## The band gap and effective hole mass of crystals of four elements

The table below lists the band gap and effective hole mass of 14 crystals of four elements, as calculated with PBE in VASP. The crystal structures had been relaxed beforehand with another method, LDA. The mean atomic mass is not a result of the calculations. It follows directly from the chemical formula.

```
crystal             band gap (eV)  hole mass (mₑ)  mean atomic mass (u)
LaYTa2O8 (C2)               4.123            2.03                 59.81
SiSnCO6 (P2)                2.806            2.30                 28.31
TiSnPb2O6 (Pmm2)            2.465            0.55                 67.70
Ca2TaBiO6 (I4/m)            2.415            0.47                 56.61
MgZn3Be2Se6 (P31m)          2.301            0.39                 59.36
ZrTiPb2O6 (Amm2)            2.211            0.54                 64.95
Sc2AlGa3N6 (C2/m)           2.124            0.62                 34.18
BeGaAgS3 (P-1)              2.059            1.42                 47.13
ScGaInN3 (C2/m)             1.491            0.47                 45.25
Al4InBN6 (P3m1)             1.425            0.79                 26.47
Ba2ScTaO6 (P4/mmm)          1.102            1.58                 59.66
Cd4SnSeS4 (I-4m2)           0.696            1.83                 77.56
AlGaSbAs (P3m1)             0.412            0.15                 73.35
Ba2LaSbS6 (Fm-3m)           0.388            0.64                 72.77
```

Knowing the effective hole mass of a crystal in this table tells us little about its band gap. Of all the crystals listed, SiSnCO6 has the largest effective hole mass (2.30 mₑ) and AlGaSbAs the smallest (0.15 mₑ).